**Selected crystals of space group P-6m2: calculated density, formation energy and volume per atom**

The table lists the density, formation energy and volume per atom of 14 crystals of space group P-6m2, calculated with RPBE in VASP.

| crystal | density (g/cm³) | formation energy (eV/atom) | volume per atom (Å³) |
|---|---|---|---|
| Al6CuIr | 5.5 | -0.294 | 15.90 |
| TaNbC2 | 10.9 | -0.525 | 11.37 |
| AlGaSbN | 4.5 | 0.743 | 21.55 |
| LuYIr6B2C2 | 15.0 | -0.293 | 13.49 |
| LuYIr6BC3 | 15.1 | -0.096 | 13.42 |
| HfTa3 | 15.1 | 0.282 | 19.84 |
| VMoN2 | 7.6 | -0.474 | 9.53 |
| NbMoN2 | 8.4 | -0.395 | 10.67 |
| ZrHfN2 | 10.2 | -1.536 | 12.11 |
| HfNb3 | 9.6 | 0.281 | 19.81 |
| HfMoN2 | 11.4 | -0.662 | 11.03 |
| TaVC2 | 10.3 | -0.407 | 10.30 |
| AlGaPN | 3.7 | 0.024 | 16.07 |
| LuYIr6B3C | 14.9 | -0.487 | 13.60 |

No crystal in the table exceeds AlGaSbN in formation energy (0.743 eV/atom), and none falls below ZrHfN2 (-1.536 eV/atom). A larger volume per atom mostly goes with a higher formation energy in these crystals. A deviation: ZrHfN2 has volume per atom 12.11 Å³ and formation energy -1.536 eV/atom, while VMoN2 has volume per atom 9.53 Å³ and formation energy -0.474 eV/atom. Although the volume per atom of ZrHfN2 is larger, its formation energy is lower. Crystals that contain aluminium (3 in the table) average 0.158 eV/atom in formation energy, against -0.392 eV/atom for the others. Calculations of this kind do not show whether all of these crystals can be made. Some of them exist only on paper.